A table of formation energy and band gap for crystals that contain zinc

We used VASP 6.6.1 with PBEsol to calculate the formation energy and band gap of 8 crystals that contain zinc, and the table summarizes what came out. The mean atomic mass listed in the table is taken from the formula rather than from the calculations.

```
crystal          structure  formation energy (eV/atom)  band gap (eV)  mean atomic mass (u)
MgZr2ZnO6               R3                       -2.93            4.3                 36.81
ZnCd2HgSe4              Pm                       -0.47            0.1                100.83
Zn3Ga3SbAs2S3           Cm                       -0.46            0.5                 64.42
Zn3WN4              Pmn2_1                       -0.34            2.5                 54.50
HfZn2          cubic Laves                       -0.23            0.0                103.08
SrZn4Cu               Cmmm                       -0.19            0.0                 68.78
Hf2Zn               I4/mmm                       -0.18            0.0                140.79
Zn3GaAs2P            P-6m2                        0.02            0.0                 63.81
```

The band gap tends to run against the formation energy, being smaller for most crystals whose formation energy is higher. Zn3WN4 and ZnCd2HgSe4 go against this tendency: with a formation energy of -0.34 eV/atom, Zn3WN4 exceeds ZnCd2HgSe4 (-0.47 eV/atom) in this respect, yet its band gap, 2.5 eV, is larger than that of ZnCd2HgSe4, 0.1 eV.